Computed Young's modulus, elastic constant C11 and elastic constant C44 of selected crystals of space group P-3m1

This table covers 9 crystals of space group P-3m1. For each of them it gives the Young's modulus, elastic constant C11 and elastic constant C44. The values come from EAM calculations run in LAMMPS.

| crystal | Young's modulus (GPa) | C11 (GPa) | C44 (GPa) |
|---|---|---|---|
| Fe3Co2Ni | 158.9 | 294 | 52.9 |
| Co2Ni9Pt | 204.8 | 322 | 67.3 |
| FeMo2 | 256.9 | 337 | 93.4 |
| Ta4W5 | 287.3 | 406 | 101.9 |
| CoAg | 127.2 | 211 | 40.7 |
| Fe3Co2Pd | 168.3 | 305 | 54.1 |
| Ni3Pd | 146.6 | 242 | 42.5 |
| Fe3Co2Pt | 215.8 | 377 | 69.0 |
| FeCo3 | 140.6 | 239 | 48.0 |

Crystals with a higher Young's modulus mostly have a higher elastic constant C11 as well. FeMo2 does not fit this pattern when set beside Fe3Co2Pt. Its Young's modulus is higher, 256.9 GPa against 215.8 GPa. Its elastic constant C11 is lower, 337 GPa against 377 GPa. Ta4W5 has the highest elastic constant C11 of the table, 406 GPa. CoAg has the lowest, 211 GPa.